Below you'll find maximum atomic spin moments for 12 crystals that contain phosphorus. These are calculated values. I used Quantum ESPRESSO with PBEsol. All crystal structures come from an earlier relaxation with PBE. I didn't calculate the mean atomic mass. It's taken from the formula of each crystal.

| crystal | structure | mean atomic mass (u) | max. spin moment of an atom (μB) |
|---|---|---|---|
| LiMoP2O8 | P2_1/c | 24.4 | 0.50 |
| VPO4 | Cmcm | 24.3 | 1.50 |
| MgVAsP | P-6m2 | 45.3 | 0.74 |
| LaCoPO | P4/nmm | 61.2 | 0.50 |
| CrFeNi2P2 | P-62m | 47.9 | 1.64 |
| LiMoP2O8 | P3 | 24.4 | 0.55 |
| Mn3IrP | P-4m2 | 77.6 | 2.80 |
| Cr2AsP | P-6m2 | 52.5 | 2.08 |
| VMnP | P4/nmm | 45.6 | 1.41 |
| KMnP | P4/nmm | 41.7 | 1.64 |
| MnPO4 | Cmcm | 25.0 | 3.19 |
| FePO4 | Cmcm | 25.1 | 3.73 |

Sorting by maximum atomic spin moment doesn't put the mean atomic masses in any clear order.